The table lists the calculated minimum direct gap and lattice parameter a of 7 crystals of the NiAs type. All values were obtained with PBEsol in Quantum ESPRESSO.

```
crystal  minimum direct gap (eV)  a (Å)
BN                           5.3  2.485
MgSe                         2.4  3.830
MgS                          3.5  3.629
MgTe                         2.0  4.181
LiBr                         5.0  3.792
MgO                          4.3  2.926
SrO                          3.1  3.522
```

The lattice parameter a ranges from 2.485 Å for BN to 4.181 Å for MgTe. Where the lattice parameter a is larger, the minimum direct gap is mostly smaller.

One deviation from the trend is found when LiBr is compared with SrO: with a larger lattice parameter a (3.792 Å against 3.522 Å), LiBr nevertheless has a minimum direct gap that is larger (5.0 eV against 3.1 eV). Although the lattice parameters a of MgSe and LiBr are almost equal, at 3.830 Å and 3.792 Å, their minimum direct gaps are clearly different, at 2.4 eV and 5.0 eV. Along the series MgO 2.926 Å, MgS 3.629 Å, MgSe 3.830 Å, MgTe 4.181 Å, in which one element is replaced by the one below it in the same group, the lattice parameter a increases at each step.